This entry collects the density, band gap and mean nearest-neighbour distance of 10 crystals of space group R-3. The values are results of rev-vdW-DF2 calculations performed with VASP.

| crystal | density (g/cm³) | band gap (eV) | mean nearest-neighbour distance (Å) |
|---|---|---|---|
| FePTe3 | 6.7 | 0.00 | 2.475 |
| NiPTe3 | 6.6 | 0.00 | 2.520 |
| GePTe3 | 5.6 | 0.00 | 2.612 |
| MgSnO3 | 5.5 | 2.67 | 2.055 |
| Na2ReI6 | 5.1 | 0.54 | 2.839 |
| NiBr3 | 5.1 | 0.00 | 2.440 |
| Ag2ReCl6 | 5.0 | 0.50 | 2.409 |
| CrSiSe3 | 4.8 | 0.69 | 2.355 |
| Ge2O3 | 4.7 | 2.98 | 1.925 |
| FeBr3 | 4.5 | 0.00 | 2.547 |

At the upper end of the range in mean nearest-neighbour distance stands Na2ReI6, with 2.839 Å. At the lower end stands Ge2O3, with 1.925 Å. Crystals with a larger mean nearest-neighbour distance tend, on the whole, to have a smaller band gap. The tendency does not hold for Na2ReI6 and FePTe3. With a mean nearest-neighbour distance of 2.839 Å, Na2ReI6 lies above FePTe3 at 2.475 Å, yet the band gap of Na2ReI6 is larger, with 0.54 eV against 0.00 eV.